Exercise: band gaps across crystals of space group I-4 that contain oxygen

The table below lists the calculated band gaps of 6 crystals of space group I-4 that contain oxygen, obtained with revTPSS in VASP. The crystal structures used here had previously been relaxed with r2SCAN. The mean atomic mass is not a calculated result: it follows directly from the formula.

| crystal | band gap (eV) | mean atomic mass (u) |
|---|---|---|
| ZrHf2TiO8 | 3.61 | 52 |
| GaPO4 | 5.17 | 27 |
| SiGeO4 | 5.18 | 27 |
| AlPO4 | 6.23 | 20 |
| BPO4 | 7.83 | 18 |
| ZrHfTi2O8 | 3.36 | 41 |

The band gap ranges from 3.36 eV for ZrHfTi2O8 up to 7.83 eV for BPO4. Next, set mean atomic mass against band gap. On the whole, the crystals with a higher mean atomic mass are those with a smaller band gap. Against the tendency, ZrHf2TiO8 combines a higher mean atomic mass than ZrHfTi2O8 (52 u against 41 u) with a band gap that is larger (3.61 eV against 3.36 eV). Averaged over the 3 crystals that contain phosphorus, the band gap comes to 6.41 eV, compared with 4.05 eV for the rest.